### The volume per atom, formation energy and density of crystals of space group C2/m

The table gives volume per atom, formation energy and density of 8 crystals of space group C2/m. These are calculated values, obtained with PBE in SIESTA. The mean atomic mass is not a calculated result. It follows directly from the formula.

```
crystal,volume per atom (Å³),mean atomic mass (u),formation energy (eV/atom),density (g/cm³)
Lu2Si2O7,12.890,47,-3.1362,6.1
LaMg2TaO6,13.872,46,-2.8550,5.6
Y2Sc2GaN5,12.728,41,-1.6085,5.3
V5WN6,9.032,44,-1.1507,8.0
GaInSe3,26.354,84,-0.4530,5.3
ZrTa2Ga9,16.631,90,-0.2613,9.0
Zr2Cr2ReW,16.688,109,-0.1687,10.9
CoPd2Rh,14.147,94,0.0963,11.0
```

The density and the mean atomic mass tend to rise together in this table. A crystal with a higher density will most often have a higher mean atomic mass. A few may break the pattern. The trend does not hold for every pair. Compare V5WN6 with GaInSe3. The density of V5WN6 is 8.0 g/cm³, that of GaInSe3 is 5.3 g/cm³. But the mean atomic mass of V5WN6 is lower, at 44 u against 84 u. GaInSe3 is less dense than V5WN6, even though its atoms are heavier. The reason is that they take up more room: 26.354 Å³ per atom against 9.032 Å³.